Calculated volume per atom and density of crystals of space group P4/mmm

The table lists the calculated volume per atom and density of 19 crystals of space group P4/mmm, obtained with r2SCAN-L in VASP. Mean atomic masses are obtained from the formulas alone and are not results of the calculations.

```
crystal   volume per atom (Å³)  density (g/cm³)  mean atomic mass (u)
MgCuO2                     9.3             5.36                 29.96
MgZnO2                     9.6             5.26                 30.42
ZrTiN2                    11.0             6.32                 41.78
FeNi                      11.2             8.51                 57.27
CaCuO2                    11.7             4.80                 33.91
FeCu                      11.9             8.36                 59.70
AlNi2Ge                   12.1             7.46                 54.25
Al3Cu2Rh                  13.1             6.55                 51.82
SrLiO2                    13.2             3.98                 31.64
SrCuO2                    13.3             5.71                 45.79
Al3RhRu2                  13.4             7.99                 64.33
Ti3AlCu2                  14.8             5.57                 49.61
Ru4SiGe                   15.3             9.12                 84.17
Ga2Ru                     17.0             7.85                 80.17
In2Ir                     20.8            11.22                140.62
Al2TeS                    21.4             4.15                 53.41
Cd4CuPt                   21.5             9.12                118.04
In2Ru                     21.5             8.51                110.24
In2Ag                     23.6             7.91                112.50
```

As a tendency, a larger volume per atom is found together with a higher mean atomic mass. Against this tendency, FeNi has a higher mean atomic mass than SrLiO2 (57.27 u and 31.64 u) and still a smaller volume per atom (11.2 Å³ and 13.2 Å³).

FeCu and Ti3AlCu2 also run counter to the trend, with mean atomic mass values of 59.70 u and 49.61 u but volume per atom values of 11.9 Å³ and 14.8 Å³, respectively, i.e., a higher mean atomic mass but a smaller volume per atom for FeCu. Of all entries, In2Ag has the largest volume per atom and MgCuO2 the smallest volume per atom, with 23.6 Å³ and 9.3 Å³.